Crystals that contain silicon, calculated Young's modulus and Poisson's ratio

This table holds calculated Young's modulus and Poisson's ratio for 14 crystals that contain silicon. The calculations used GFN1-xTB and were run in tblite.

| crystal | structure | Young's modulus (GPa) | Poisson's ratio |
|---|---|---|---|
| SiC5 | P-3m1 | 657.5 | 0.197 |
| SiC4 | R-3m | 588.7 | 0.207 |
| Si5SnN8 | Pm | 188.9 | 0.286 |
| Si5PbN8 | Pm | 164.2 | 0.311 |
| SiGe5C2 | P-42m | 118.9 | 0.295 |
| Si3Ge2Sn | Cm | 91.7 | 0.297 |
| Si3Sn | R-3m | 86.5 | 0.324 |
| Si5Sn3 | C2/c | 80.2 | 0.325 |
| Si9Ge2Sn | Fmm2 | 79.4 | 0.326 |
| Si2Ge4SnPb | Cm | 74.7 | 0.311 |
| SiGe2Sn | P-4m2 | 72.7 | 0.333 |
| SiGe6Pb | Amm2 | 68.5 | 0.304 |
| SiGe2Sn3 | P3m1 | 59.8 | 0.351 |
| SiGeSn2 | P-4m2 | 44.0 | 0.389 |

In most cases, the crystal with the higher Poisson's ratio has the lower Young's modulus. Si5Sn3 and SiGe6Pb go against this tendency. Si5Sn3 has the higher Poisson's ratio of the two (0.325 against 0.304). Yet its Young's modulus is higher: 80.2 GPa against 68.5 GPa. For SiGeSn2 the Poisson's ratio is 0.389, the highest value here. For SiC5 it is 0.197, the lowest value.